Calculated mean nearest-neighbour distance and electron affinity of films that contain gallium

The following values of mean nearest-neighbour distance and electron affinity were calculated for 17 films that contain gallium with PBE, using VASP.

| crystal | crystal structure | film | mean nearest-neighbour distance (Å) | electron affinity (eV) |
|---|---|---|---|---|
| Ga3B2N5(110) | – | 8 Å, B at the surface | 1.721 | 5.03 |
| AlGaO3(11-20) | R3c | 7.4 Å | 1.857 | 4.89 |
| AlGa4Sb5(11-20) | R3m | 6.6 Å | 2.688 | 4.53 |
| Ga3As2N(100) | I-4m2 | 3.8 Å | 2.169 | 4.44 |
| Ga2Te3(010) | Cc | 6.4 Å | 2.602 | 4.41 |
| Al2GaInN4(100) | I-4 | 9.2 Å | 1.885 | 4.28 |
| Ga3AsP2(010) | Imm2 | 11.8 Å | 2.386 | 4.12 |
| GaAgSe2(110) | I-42d | 6.4 Å | 2.443 | 4.11 |
| ScGaO3(11-20) | R3c | 7.8 Å | 1.936 | 4.08 |
| GaInO3(0001) | R-3 | 4.8 Å | 2.019 | 4.06 |
| AlGaIn2Sb4(010) | Cm | 11.4 Å | 2.733 | 4.03 |
| Ga3Sb2As(11-20) | P3m1 | 8.6 Å | 2.577 | 3.98 |
| GaAlSb2(11-20) | P3m1 | 8.8 Å | 2.668 | 3.94 |
| Al2GaB3P3N3(10-10) | P31m | 4.8 Å | 1.692 | 3.94 |
| AlGa2N3(010) | Imm2 | 9.5 Å | 1.897 | 3.90 |
| Ga3InO6(0001) | – | 9 Å, In at the surface | 1.937 | 3.69 |
| Al2GaSb2As(11-20) | P3m1 | 4.3 Å | 2.536 | 3.66 |

Of the crystals listed, Ga3B2N5(110) has the largest electron affinity (5.03 eV) and Al2GaSb2As(11-20) the smallest electron affinity (3.66 eV). The mean nearest-neighbour distance and the electron affinity show no clear relation in this table. The mean nearest-neighbour distance of Ga3B2N5(110) (1.721 Å) is close to that of Al2GaB3P3N3(10-10) (1.692 Å), whereas the electron affinity differs markedly, at 5.03 eV and 3.94 eV.